Computed minimum direct gaps of selected crystals of space group P4mm that contain oxygen

This file covers 9 crystals of space group P4mm that contain oxygen. Their minimum direct gaps are results of calculations with PBE0@PBE in GPAW, not measured values. The geometries used here were obtained from an earlier relaxation with rev-vdW-DF2. The mean atomic mass is determined by the formula and is therefore independent of the method used.

| crystal | mean atomic mass (u) | minimum direct gap (eV) |
|---|---|---|
| ZnGeO2 | 42.5 | 3.631 |
| CdPb3O4 | 99.8 | 3.286 |
| SnPbO2 | 89.5 | 3.151 |
| Mg2CdSnO4 | 43.0 | 2.847 |
| Sn5PbO6 | 74.7 | 2.802 |
| PtGeO2 | 74.9 | 2.535 |
| BaSnO2 | 72.0 | 2.480 |
| CdSn3O4 | 66.6 | 2.423 |
| CdSnO2 | 65.8 | 1.976 |

The minimum direct gap does not follow the mean atomic mass in any evident way within this set.